Crystals of space group I4/mmm that contain selenium: formation energy, volume per atom and maximum zone-centre phonon frequency without LO shift

Here are 13 crystals of space group I4/mmm that contain selenium, each with its formation energy, volume per atom and maximum zone-centre phonon frequency without LO shift. None of these numbers is measured. They come from PET-MAD-S 1.6 calculations that I ran in UPET 0.3.1.

```
crystal,formation energy (eV/atom),volume per atom (Å³),"max. phonon at Γ, no LO shift (cm⁻¹)"
Ba2HfSe4,-2.0558,31.1,219.94
SnPb2TeSe2,-0.5357,30.6,109.30
Sr2HfSe4,-1.8796,29.3,241.99
SnPb4Se5,-0.6299,29.2,147.09
HfPb2Se4,-0.8021,29.0,234.69
MgPb2TeSe2,-0.7925,28.5,169.60
Sn4PbSe5,-0.4699,27.9,149.09
Ca2HfSe4,-1.6872,27.7,253.16
ZnPb2TeSe2,-0.4995,27.7,147.01
ThGeSe,-1.5025,24.3,196.26
ZnSn3Se2S2,-0.4020,24.0,156.56
SrLi2Ta2Se7,-1.0637,22.9,361.52
Ge3SeS2,-0.1514,20.8,192.62
```

The highest formation energy in the table belongs to Ge3SeS2, at −0.1514 eV/atom, and the lowest to Ba2HfSe4, at −2.0558 eV/atom. As a rule of thumb, the formation energy and the maximum zone-centre phonon frequency without LO shift pull in opposite directions here: where the formation energy is higher, the maximum zone-centre phonon frequency without LO shift tends to be lower. SrLi2Ta2Se7 and Ba2HfSe4 break the pattern. With −1.0637 eV/atom, SrLi2Ta2Se7 has the higher formation energy (against −2.0558 eV/atom for Ba2HfSe4), while its maximum zone-centre phonon frequency without LO shift of 361.52 cm⁻¹ is higher than the 219.94 cm⁻¹ of Ba2HfSe4. Here only one element changes, going down a group, and the formation energy drops at each step: Ca2HfSe4 −1.6872 eV/atom, Sr2HfSe4 −1.8796 eV/atom, Ba2HfSe4 −2.0558 eV/atom. The 4 crystals that contain hafnium have a mean formation energy of −1.6062 eV/atom, the others one of −0.6719 eV/atom.